**Calculated volume per atom and density of crystals of space group Imm2**

The volume per atom and density listed here for 17 crystals of space group Imm2 are calculated values (PBEsol, Quantum ESPRESSO). Unlike the other columns, the mean atomic mass is fixed by the formula alone.

| crystal | volume per atom (Å³) | density (g/cm³) | mean atomic mass (u) |
|---|---|---|---|
| ZnCd2Hg2Te5 | 33.2 | 6.658 | 132.94 |
| Al2GaBi2P | 27.5 | 5.766 | 95.44 |
| NbMo | 16.3 | 9.641 | 94.43 |
| Ga3Sb2As | 26.5 | 5.508 | 87.94 |
| GaIn2As2P | 25.2 | 5.264 | 80.03 |
| TaNbC2 | 11.3 | 10.923 | 74.47 |
| Mg3Te2Se | 30.8 | 3.661 | 67.85 |
| Si2Ge3Sn | 23.4 | 4.647 | 65.46 |
| Ga2InP3 | 21.7 | 4.430 | 57.86 |
| MgZn2Se2S | 22.4 | 4.267 | 57.51 |
| ZrHf2TiO8 | 11.9 | 7.256 | 52.01 |
| ZrSi2Ge2C | 18.4 | 4.571 | 50.78 |
| Al2W2SO7 | 11.1 | 7.060 | 47.14 |
| Ca6SiGeO2 | 20.3 | 3.049 | 37.32 |
| Mg2Zn2CdO5 | 12.6 | 4.915 | 37.18 |
| GaB2P3 | 14.0 | 3.651 | 30.71 |
| MgZnAl2Ga2O8 | 10.0 | 4.898 | 29.36 |

Sorting by volume per atom roughly sorts by mean atomic mass as well, with higher mean atomic masses mostly among crystals of larger volume per atom. The tendency fails for Ca6SiGeO2 compared with TaNbC2. Its volume per atom is larger (20.3 Å³ against 11.3 Å³), but its mean atomic mass is lower (37.32 u against 74.47 u).